### Density, volume per atom and formation energy of crystals of space group P-62m

Quantum ESPRESSO 7.5 calculations at the PBEsol level were carried out for 11 crystals of space group P-62m, and the resulting density, volume per atom and formation energy are tabulated below. No calculation is required for the mean atomic mass, which is determined by the formula.

\begin{tabular}{lrrrr}
\hline
crystal & density (g/cm³) & volume per atom (Å³) & mean atomic mass (u) & formation energy (eV/atom) \\
\hline
Pt6Si2Pb & 16.7 & 15.8 & 159.32 & -0.32 \\
PdPtP & 12.7 & 14.4 & 110.82 & -0.40 \\
NbWSi & 11.1 & 15.2 & 101.61 & -0.49 \\
Ta5NbN6 & 13.4 & 11.2 & 90.14 & -1.37 \\
Ta3NbW2C6 & 13.6 & 10.9 & 89.63 & -0.23 \\
Ta3V7Ge6 & 9.6 & 14.4 & 83.45 & -0.43 \\
Al2Ir & 9.5 & 14.4 & 82.06 & -0.75 \\
La2Zn6Ge3 & 7.2 & 18.7 & 80.73 & -0.47 \\
Sc6GaTe2 & 5.1 & 21.7 & 66.07 & -0.78 \\
K5AgSe3 & 2.8 & 35.6 & 60.03 & -0.83 \\
CaAgP & 5.2 & 19.1 & 59.64 & -0.82 \\
\hline
\end{tabular}

Crystals with a higher mean atomic mass tend to have a higher density as well. Against this trend, the density of PdPtP (12.7 g/cm³) is lower than that of Ta3NbW2C6 (13.6 g/cm³), even though the mean atomic mass of PdPtP (110.82 u) is higher than that of Ta3NbW2C6 (89.63 u). Although the atoms of PdPtP are heavier on average than those of Ta3NbW2C6, the density of PdPtP is lower. More room is taken up per atom in PdPtP, 14.4 Å³ compared with 10.9 Å³, and density is the mean atomic mass divided by the volume per atom.